# Effective hole mass, band gap and effective electron mass of crystals of four elements

Here you find calculated effective hole mass, band gap and effective electron mass for 6 crystals of four elements. The method is PBEsol, and the program is SIESTA. Structure relaxation was a separate step. It used another method, rev-vdW-DF2.

| crystal | hole mass (mₑ) | band gap (eV) | electron mass (mₑ) |
|---|---|---|---|
| TaPb2BiO6 (Pmm2) | 1.3 | 1.269 | 0.512 |
| AlB3P2N2 (Pmm2) | 0.4 | 0.450 | 0.500 |
| Ge4TeSe2S (Pm) | 0.3 | 0.526 | 0.247 |
| AlB3As2N2 (Pmm2) | 0.3 | 0.333 | 0.463 |
| LaGe2SbTe5 (P3m1) | 0.2 | 0.580 | 0.231 |
| YGeSb3Te7 (P3m1) | 0.1 | 0.389 | 0.282 |

YGeSb3Te7 has the smallest effective hole mass of all entries. TaPb2BiO6 has the largest effective hole mass. Crystals with a larger effective hole mass tend to have a larger effective electron mass as well. Not all crystals follow it. Ge4TeSe2S has a larger effective hole mass than YGeSb3Te7, 0.3 mₑ versus 0.1 mₑ. Its effective electron mass, however, is smaller: 0.247 mₑ versus 0.282 mₑ.